For 11 point defects in crystals that contain silicon, we collect here the change in volume per atom and substitution energy as calculated with PET-MAD-S 1.6 using UPET 0.3.1.

| crystal | crystal structure | defect | change in volume (%) | substitution energy (eV) |
|---|---|---|---|---|
| SiSn2Pb | P2_1/m | Ga-doped, cell of 32 atoms | -2.199 | -0.417 |
| Ta2Si | I4/mcm | Ag-doped, cell of 24 atoms | 0.027 | 2.640 |
| SiGe6 | R-3m | Al-doped, cell of 42 atoms | 0.172 | -0.005 |
| SiGe | Iba2 | As-doped, cell of 32 atoms | 0.234 | -0.087 |
| Si4GeC3 | P-43m | Ga-doped, cell of 64 atoms | 0.463 | 0.501 |
| Si15Ge | Cm | Al-doped, cell of 48 atoms | 0.703 | 0.391 |
| ZrSiC2 | P6_3mc | Bi-doped, cell of 32 atoms | 0.751 | 4.477 |
| Si2GeC | R3m | B-doped, cell of 32 atoms | 1.130 | -0.525 |
| Ti5Si3 | P6_3/mcm | Sb-doped, cell of 48 atoms | 1.227 | 0.868 |
| SiGeO4 | Cmmm | Ga-doped, cell of 48 atoms | 1.894 | 3.990 |
| Si7C | R3m | H-doped, cell of 32 atoms | 4.838 | -0.555 |

Knowing the change in volume per atom of a crystal here tells us little about its substitution energy. On average, the change in volume per atom comes to 1.796 % for the 4 crystals that contain carbon and to 0.294 % for the others. The energies below are for neutral defects, where atoms are exchanged with the pure elements.